**Computed maximum gap near the Fermi level and maximum shift of a host atom for point defects in crystals that contain scandium**

We calculated the maximum gap near the Fermi level and maximum shift of a host atom of 15 point defects in crystals that contain scandium with r2SCAN, using the unnamed code, and collected the results in the table below.

```
crystal,crystal structure,defect,max. gap near the Fermi level (eV),max. shift of a host atom (Å)
Sc2O3,Ia-3,"Sc vacancy (site 1 of 2), cell of 39 atoms",3.755,0.2
ScGaO3,Cm,"Ga-on-Sc antisite (6-fold site), cell of 30 atoms",3.419,0.1
LuScSi2O7,C2,"O vacancy (site 1 of 4), cell of 32 atoms",3.127,0.5
Sc2GaInO6,R3,"Ga interstitial, cell of 41 atoms",2.338,1.6
Sc4In3N7,C2/m,"In-on-Sc antisite (site 1 of 2), cell of 28 atoms",2.038,0.1
Sc3In2N5,Immm,"In-on-Sc antisite (site 2 of 2), cell of 30 atoms",1.766,0.1
ScGaN2,R-3m,"N-on-Ga antisite, cell of 28 atoms",1.415,0.3
YScInN3,P3m1,"Sc-on-In antisite, cell of 24 atoms",1.332,0.0
ScSbTe2Se,–,"Te-on-Se antisite, sheet, cell of 35 atoms",1.238,0.1
ScGaCu2O4,P-3m1,"Li interstitial, cell of 33 atoms",1.238,0.3
Sc2GaIn2N5,Cm,"N vacancy (site 2 of 5), cell of 29 atoms",1.232,0.1
Sc2Se3,R-3,"Sc interstitial, cell of 41 atoms",1.113,0.2
YSc5In2N8,R3m,"Cu interstitial, cell of 49 atoms",1.038,0.4
ScGa3C3,P6_3/mmc,"H interstitial, cell of 57 atoms",0.569,0.1
ScPdSb,half-Heusler,"Pd-on-Sc antisite, cell of 24 atoms",0.445,0.1
```

In this set, the maximum gap near the Fermi level and the maximum shift of a host atom seem to vary independently of each other.